The following table collects the change in volume per atom and distance to the site's neighbours for 13 point defects in crystals that contain lead. Every entry comes from a calculation with MACE-MPA-0 in MACE 0.3.16.

```
crystal     crystal structure                      defect  change in volume (%)  mean distance to neighbours (Å)
Au2PbP2                  Cmcm                    16.7% Al                  -1.4                           3.1044
PbTe                rock salt                     3.7% Re                  -1.1                           2.7793
Pb6Te2SeS3               P2/m  Sb-doped, cell of 24 atoms                   0.3                           2.9408
HfTiPb2O6                Amm2  Zr-doped, cell of 40 atoms                   0.7                           2.1226
Pb2TeS                   R-3m                      25% As                  -2.7                           3.0984
GePb2C                  P-4m2                     12.5% P                  -0.8                           2.6551
CdPbTeS                   R3m                      25% As                  -2.6                           3.0281
Sn4PbSe5               I4/mmm                      25% Ga                  -3.8                           2.9760
BaPbO3                 I4/mcm                     16.7% F                   6.0                           2.4354
TaFePb2O6               Fm-3m  Mg-doped, cell of 40 atoms                   0.1                           2.0727
Ni3Pb2S2                 R-3m  Zn-doped, cell of 28 atoms                   1.6                           2.3592
CsPb2Br5               I4/mcm  Rb-doped, cell of 32 atoms                  -0.9                           3.7966
Ba2ZrPbO6                I4/m                     16.7% N                   1.4                           2.1355
```

If we sort by distance to the site's neighbours, Rb-doped CsPb2Br5 comes out on top with 3.7966 Å and Mg-doped TaFePb2O6 ends up last with 2.0727 Å. Now compare distance to the site's neighbours with change in volume per atom. On the whole, the crystals with a larger distance to the site's neighbours are the ones whose change in volume per atom is smaller. A departure from this is found for BaPbO3 with 16.7% F and Mg-doped TaFePb2O6. Although the distance to the site's neighbours of BaPbO3 with 16.7% F is larger (2.4354 Å versus 2.0727 Å), its change in volume per atom is larger (6.0 % versus 0.1 %). If we pick out the 4 crystals that contain oxygen, their mean distance to the site's neighbours is 2.1915 Å, compared with 2.9709 Å for the remaining ones.